## Computed mean nearest-neighbour distance and band gap, crystals that contain potassium

Below are 11 crystals that contain potassium with their mean nearest-neighbour distance and band gap, all calculated with rev-vdW-DF2 using CP2K.

| crystal | structure | mean nearest-neighbour distance (Å) | band gap (eV) |
|---|---|---|---|
| K3Sb | Fm-3m | 3.671 | 0.7 |
| KSnAs | P6_3mc | 2.954 | 0.3 |
| K4ZnP2 | R-3m | 2.839 | 0.8 |
| K2PdBr4 | P4/mmm | 2.742 | 0.9 |
| K2CuSbCl6 | Fm-3m | 2.720 | 0.5 |
| K2SnAs2S6 | P-3 | 2.496 | 1.0 |
| K2TlWF6 | Fm-3m | 2.344 | 0.0 |
| K2PdF4 | P4/mmm | 2.216 | 1.1 |
| K2TaNbO6 | P4/mmm | 2.165 | 1.4 |
| KO | P6_3/mmc | 2.152 | 2.2 |
| KClO4 | F-43m | 1.771 | 4.6 |

As a tendency, the band gap is smaller where the mean nearest-neighbour distance is larger. K4ZnP2 and K2TlWF6 go against it. Although the mean nearest-neighbour distance of K4ZnP2 (2.839 Å) is larger than that of K2TlWF6 (2.344 Å), its band gap (0.8 eV) is larger than the 0.0 eV of K2TlWF6. At 4.6 eV, the band gap of KClO4 is the largest. At 0.0 eV, that of K2TlWF6 is the smallest. For the 3 crystals that contain oxygen, the mean band gap is 2.7 eV. For the rest it is 0.7 eV.